Computed formation energy, density and mean nearest-neighbour distance across a set of crystals of three elements

Listed here are 7 crystals of three elements together with their formation energy, density and mean nearest-neighbour distance, which were obtained from PET-MAD-S 1.6 calculations in UPET. Mean atomic masses were obtained from the formulas and are not outputs of the calculations.

| crystal | structure | mean atomic mass (u) | formation energy (eV/atom) | density (g/cm³) | mean nearest-neighbour distance (Å) |
|---|---|---|---|---|---|
| ZnCdTe2 | R3m | 108.2 | −0.569 | 5.662 | 2.695 |
| SnPbSb2 | P-6m2 | 142.4 | 0.174 | 6.457 | 2.999 |
| ZnGa8Pt | C222 | 81.8 | −0.125 | 7.347 | 2.544 |
| Zr5SiN8 | I-4 | 42.6 | −1.558 | 5.338 | 1.946 |
| BaLaCd10 | Pmmm | 116.7 | −0.236 | 7.584 | 3.000 |
| ZrRuSi | Pnma | 73.5 | −0.986 | 7.586 | 2.560 |
| TaNb2Ge6 | C222 | 89.2 | −0.284 | 9.215 | 2.660 |

The lowest density is found for Zr5SiN8 (5.338 g/cm³), the highest density for TaNb2Ge6 (9.215 g/cm³). Here the mean nearest-neighbour distance and the density appear to be largely unrelated. Despite nearly equal mean nearest-neighbour distance (2.695 Å for ZnCdTe2, 2.660 Å for TaNb2Ge6), these two crystals differ clearly in density (5.662 g/cm³ and 9.215 g/cm³).